# A table of films that contain nickel with their mean nearest-neighbour distance and surface energy

This table holds calculated mean nearest-neighbour distance and surface energy for 9 films that contain nickel. The method was MACE-MPA-0, run in MACE.

| crystal | crystal structure | film | mean nearest-neighbour distance (Å) | surface energy (J/m²) |
|---|---|---|---|---|
| Ni2B(101) | I4/mcm | 4.9 Å | 2.04 | 2.593 |
| NiSi2P3(100) | Imm2 | 5.2 Å | 2.22 | 0.806 |
| TiNiSi4(101) | P4/mmm | 9.5 Å | 2.38 | 1.289 |
| CeGaNi2As(100) | I4mm | 4.1 Å | 2.40 | 1.097 |
| FeNi(11-20) | R-3m | 5.0 Å | 2.43 | 2.345 |
| Al3Ni2(0001) | P-3m1 | 9.8 Å | 2.44 | 1.744 |
| CoNiRu(010) | Pmm2 | 8.9 Å | 2.46 | 2.548 |
| Ni2SbTe2(11-20) | P6_3/mmc | 3.9 Å | 2.47 | 0.568 |
| Al2NiCu(110) | P4/mmm | 8.3 Å | 2.48 | 1.226 |

- Sorting by surface energy does not sort by mean nearest-neighbour distance. In this set they seem unrelated.
- Ni2B(101) has a surface energy of 2.593 J/m², and CoNiRu(010) one of 2.548 J/m². That is nearly the same. Yet the mean nearest-neighbour distance is 2.04 Å for Ni2B(101) and 2.46 Å for CoNiRu(010).
- The mean nearest-neighbour distance ranges from 2.04 Å for Ni2B(101) to 2.48 Å for Al2NiCu(110).